### Elastic constant C44, maximum zone-centre phonon frequency without LO shift, density of states near the Fermi level and formation energy for a set of crystals that contain tin

The table below gives the elastic constant C44, maximum zone-centre phonon frequency without LO shift, density of states near the Fermi level and formation energy of 6 crystals that contain tin, calculated with WC in SIESTA.

```
crystal       structure  C44 (GPa)  max. phonon at Γ, no LO shift (cm⁻¹)  DOS within 0.2 eV of the Fermi level (states/eV per atom)  formation energy (eV/atom)
Zn2Sn      antifluorite        2.6                                   133                                                      0.245                      0.2983
Ag3Sn        Cu3Au type       36.7                                   161                                                      0.294                     -0.0187
CuPtSn2           P-3m1       60.9                                   226                                                      0.370                     -0.2733
LiHgSnSb2         P-4m2       14.2                                   263                                                      0.273                     -0.1041
LiAgSnSb2         P-4m2       16.8                                   276                                                      0.168                     -0.1008
LiPdSn2         Heusler       19.1                                   303                                                      0.462                     -0.3991
```

In the table, CuPtSn2 has the highest elastic constant C44 and Zn2Sn the lowest elastic constant C44, with values of 60.9 GPa and 2.6 GPa respectively. There is a general tendency for the density of states near the Fermi level to be higher where the elastic constant C44 is higher. For Ag3Sn and LiPdSn2 the tendency is reversed. The elastic constant C44 is 36.7 GPa for Ag3Sn and 19.1 GPa for LiPdSn2, while the density of states near the Fermi level is 0.294 states/eV per atom and 0.462 states/eV per atom, so that the density of states near the Fermi level of Ag3Sn is lower despite its higher elastic constant C44.